The table below lists the density of states near the Fermi level and formation energy of 11 crystals that contain strontium, as calculated with r2SCAN in GPAW 26.7.0.

```
crystal             DOS within 0.2 eV of the Fermi level (states/eV per atom)  formation energy (eV/atom)
Sr2CuO3 (Immm)                                                           0.12                       -2.28
SrSi2 (P6/mmm)                                                           0.57                       -0.35
BaSrTiNbO6 (F-43m)                                                       0.21                       -3.27
Sr2NbSnO6 (I4/m)                                                         0.21                       -2.71
BaSrZrNbO6 (F-43m)                                                       0.21                       -3.32
BaSrHfNbO6 (F-43m)                                                       0.22                       -3.33
Sr2HfNbO6 (P4/mmm)                                                       0.23                       -3.33
KSrNbWO6 (F-43m)                                                         0.24                       -2.74
SrZrNi2Sb2 (R3m)                                                         0.18                       -0.76
Sr2N (R-3m)                                                              0.29                       -0.67
Sr2WO4 (I4/mmm)                                                          0.30                       -2.68
```

The density of states near the Fermi level does not appear to follow the formation energy in any systematic way for the crystals listed here.